# Table of maximum shift of a host atom and outward shift of the neighbours for point defects in crystals that contain nickel

The table below lists the maximum shift of a host atom and outward shift of the neighbours of 9 point defects in crystals that contain nickel, all of which I calculated with PET-OMat-S in UPET.

```
crystal      crystal structure                                                                 defect  max. shift of a host atom (Å)  mean outward shift of neighbours (Å)
Al2NiAgRu                 I4mm                                    Al-on-Ru antisite, cell of 25 atoms                           0.14                                  0.06
NiS2                      Pa-3                                     Ni-on-S antisite, cell of 24 atoms                           0.13                                  0.07
YNi2B2C                 I4/mmm                                            C vacancy, cell of 29 atoms                           0.12                                  0.12
ScNi2Si2                I4/mmm                                    Si-on-Ni antisite, cell of 25 atoms                           0.12                                  0.12
Al6CoNi3Ru2               Cmmm                      Al-on-Ni antisite (8-fold site), cell of 36 atoms                           0.11                                  0.10
TiNi                    P2_1/m  Ni vacancy, −1.5% biaxial strain in the (010) plane, cell of 23 atoms                           0.10                                 −0.01
CoNiPt                    I4mm                                    Pt-on-Ni antisite, cell of 27 atoms                           0.08                                  0.04
CoNiSi4                   Imma                   Si vacancy (next to 1 Co and 3 Ni), cell of 23 atoms                           0.07                                  0.00
FeCo8Ni3                 P-31m                      Co-on-Ni antisite (site 2 of 2), cell of 36 atoms                           0.01                                 −0.01
```

A larger maximum shift of a host atom mostly goes with a larger outward shift of the neighbours in this table. The outward shift of the neighbours of the Al-on-Ru antisite in Al2NiAgRu is smaller than that of the C vacancy in YNi2B2C (0.06 Å against 0.12 Å), even though the Al-on-Ru antisite in Al2NiAgRu has the larger maximum shift of a host atom (0.14 Å against 0.12 Å).